Calculations with r2SCAN+D3(BJ)-ATM in the unnamed plane-wave code gave defect formation energy and maximum gap near the Fermi level for 7 copper vacancies. The results are listed below.

| crystal | crystal structure | defect | defect formation energy (eV) | max. gap near the Fermi level (eV) |
|---|---|---|---|---|
| Cu4SnP10 | R3m | Cu vacancy (3-fold site), cell of 29 atoms | 1.6 | 0.68 |
| Ga3InCu4O8 | P2/m | Cu vacancy (site 1 of 2), cell of 31 atoms | 1.3 | 1.19 |
| CuGeF6 | P-1 | Cu vacancy, cell of 31 atoms | 5.3 | 3.97 |
| GaCuSiSe4 | I-4 | Cu vacancy, cell of 34 atoms | 0.9 | 2.20 |
| GaCuO2 | R-3m | Cu vacancy, cell of 27 atoms | 1.3 | 1.77 |
| CuIrGeS4 | Imma | Cu vacancy, cell of 27 atoms | 1.3 | 0.94 |
| CsCuC2 | P4_2/mmc | Cu vacancy, cell of 31 atoms | 3.5 | 1.85 |

Here the maximum gap near the Fermi level says little about the defect formation energy. No clear trend is seen. Split the table by whether the crystals contain gallium. The 3 that do have a mean defect formation energy of 1.2 eV. The others have a mean of 2.9 eV. Conditions: neutral defects, with atoms exchanged with the pure elements.